Comparing Poisson's ratio, lattice thermal conductivity at 300 K and volume per atom across crystals of four elements

This table gives calculated Poisson's ratio, lattice thermal conductivity at 300 K and volume per atom for 6 crystals of four elements. All values come from PBEsol calculations that we run in VASP 6.6.1.

| crystal | Poisson's ratio | lattice thermal conductivity at 300 K (W/(m K)) | volume per atom (Å³) |
|---|---|---|---|
| LiGeBSe4 (I-4) | 0.29 | 4.7 | 22.123 |
| ZnHgSeS (R3m) | 0.35 | 3.0 | 23.875 |
| Al3SbAsP (P3m1) | 0.27 | 25.7 | 24.056 |
| Y2ScGaN4 (R-3m) | 0.30 | 4.3 | 12.263 |
| Al2GaAs2P (P3m1) | 0.26 | 30.8 | 22.003 |
| Cu2HgGeTe4 (I-42m) | 0.33 | 3.1 | 28.020 |

ZnHgSeS has the highest Poisson's ratio in the table (0.35), and Al2GaAs2P has the lowest Poisson's ratio (0.26). The ranking by Poisson's ratio is the ranking by lattice thermal conductivity at 300 K turned upside down, with no crystal out of place.